# Computed elastic constant C11 and Young's modulus of selected crystals that contain nitrogen

This brief collects calculated values of elastic constant C11 and Young's modulus for 9 crystals that contain nitrogen. All calculations were done with PBEsol in the unnamed code.

```
crystal           C11 (GPa)  Young's modulus (GPa)
Ti2NbN3 (I4/mmm)     531.09                 463.94
Ti3C2N (I4/mmm)      544.75                 499.65
Hf3CdN4 (Pm-3m)      505.64                 375.25
TiNb2CN2 (P3m1)      522.94                 420.76
Zr4Al2CN (P-3m1)     263.31                 233.80
Sc3AlInN5 (R3m)      413.35                 326.14
Ta2NbCN2 (P-6m2)     606.87                 536.62
Zr3HfCN3 (Pm-3m)     581.07                 424.86
Ta2VN3 (P-6)         525.29                 449.57
```

Crystals with a higher elastic constant C11 tend to have a higher Young's modulus as well. One exception is Zr3HfCN3. Its elastic constant C11 of 581.07 GPa is higher than the 531.09 GPa of Ti2NbN3, but its Young's modulus, 424.86 GPa, is lower than that of Ti2NbN3, 463.94 GPa.